### On the work function and maximum atomic spin moment of films that contain platinum

What follows is a table of 7 films that contain platinum together with their work function and maximum atomic spin moment. The values are not measured but calculated, using PBE as implemented in GPAW 26.7.0.

| crystal | crystal structure | film | work function (eV) | max. spin moment of an atom (μB) |
|---|---|---|---|---|
| FeCoPt(0001) | – | 12 Å, Pt at the surface | 5.2 | 2.66 |
| CoCuAuPt(110) | Pmm2 | 6.7 Å | 5.0 | 1.99 |
| FeNi6Pt(111) | – | 8 Å, Fe at the surface | 5.0 | 3.04 |
| Ni5Pt(100) | Cmmm | 7.2 Å | 5.0 | 0.79 |
| Co2PtRuSi4(100) | – | 9 Å, Pt at the surface | 4.8 | 0.54 |
| CoPtMo2Si2(110) | – | 8 Å, Pt at the surface | 4.8 | 0.65 |
| CePtSi2(001) | Cmcm | 4.2 Å | 4.1 | 0.61 |

A tendency can be seen between the two properties, in that a larger maximum atomic spin moment usually comes with a larger work function. A departure from this tendency is seen for FeNi6Pt(111) and FeCoPt(0001). Of the two, FeNi6Pt(111) has the larger maximum atomic spin moment, 3.04 μB compared with 2.66 μB, whereas its work function, 5.0 eV, is smaller than the 5.2 eV of FeCoPt(0001).